## Change in volume per atom and distance to the site's neighbours for point defects in crystals that contain tellurium

The change in volume per atom and distance to the site's neighbours of 10 point defects in crystals that contain tellurium in this table come from PBE calculations in VASP.

| crystal | crystal structure | defect | change in volume (%) | mean distance to neighbours (Å) |
|---|---|---|---|---|
| Cd3Hg2Te5 | I-4m2 | 20% As | −4.636 | 2.676 |
| Pb6Te5Se | C2/m | As-doped, cell of 24 atoms | −2.379 | 3.054 |
| Hg5Te3Se2 | Imm2 | 10% Al | −0.788 | 2.580 |
| TlAgTe | Pnma | 25% Cd | −0.718 | 3.608 |
| IrTeSe | R3 | Bi-doped, cell of 24 atoms | 0.533 | 2.759 |
| MgTe2 | Pa-3 | I-doped, cell of 24 atoms | 0.793 | 3.063 |
| Ga2In3Te3Se2 | C2/m | 25% Br | 3.193 | 3.192 |
| Cu3TeS3Cl | Cm | 16.7% Cd, −1.6% biaxial strain in the (10-10) plane | 5.169 | 2.571 |
| Li2ZrTeO6 | R3 | 12.5% Pb | 6.369 | 2.371 |
| ZnTe | I-4m2 | 25% I, −1.2% biaxial strain in the (001) plane | 6.634 | 2.895 |

Sorting by the change in volume per atom leaves the distance to the site's neighbours without a clear pattern. The largest change in volume per atom belongs to ZnTe with 25% I (6.634 %), the smallest to Cd3Hg2Te5 with 20% As (−4.636 %).